### Calculated volume per atom, formation energy and density of states near the Fermi level of crystals that contain fluorine

We report the volume per atom, formation energy and density of states near the Fermi level of 8 crystals that contain fluorine, calculated at the r2SCAN+rVV10 level with the unnamed plane-wave code. We list the mean atomic mass for reference. It follows from the formula.

\begin{tabular}{lrrrrr}
\hline
crystal & structure & volume per atom (Å³) & formation energy (eV/atom) & mean atomic mass (u) & DOS within 0.2 eV of the Fermi level (states/eV per atom) \\
\hline
HfGaAs2F & P-6m2 & 20.24 & -1.03 & 83 & 0.07 \\
InCuCl2F2 & P4mm & 16.25 & -1.54 & 48 & 0.20 \\
Sr2Ti2As2OF2 & I4/mmm & 17.45 & -2.67 & 53 & 0.37 \\
Sr2Ti2P2OF2 & I4/mmm & 16.81 & -2.68 & 43 & 0.38 \\
Sr2Ti2Sb2OF2 & I4/mmm & 19.38 & -2.50 & 63 & 0.39 \\
CrIn2F4 & I4/mmm & 16.90 & -2.12 & 51 & 0.39 \\
Sr2Ti2Bi2OF2 & I4/mmm & 20.00 & -2.39 & 83 & 0.39 \\
In2FeF4 & I4/mmm & 16.33 & -1.93 & 52 & 0.55 \\
\hline
\end{tabular}

The volume per atom is largest for HfGaAs2F (20.24 Å³) and smallest for InCuCl2F2 (16.25 Å³). As a general tendency, the volume per atom is larger in crystals whose mean atomic mass is higher. The trend does not hold for InCuCl2F2 and Sr2Ti2P2OF2. Although InCuCl2F2 has the higher mean atomic mass (48 u versus 43 u), its volume per atom of 16.25 Å³ is smaller than the 16.81 Å³ of Sr2Ti2P2OF2. On average, the volume per atom is 16.49 Å³ for the 3 crystals that contain indium and 18.78 Å³ for the others. Down a single group of the periodic table, the volume per atom climbs step by step: Sr2Ti2P2OF2 16.81 Å³, Sr2Ti2As2OF2 17.45 Å³, Sr2Ti2Sb2OF2 19.38 Å³, Sr2Ti2Bi2OF2 20.00 Å³.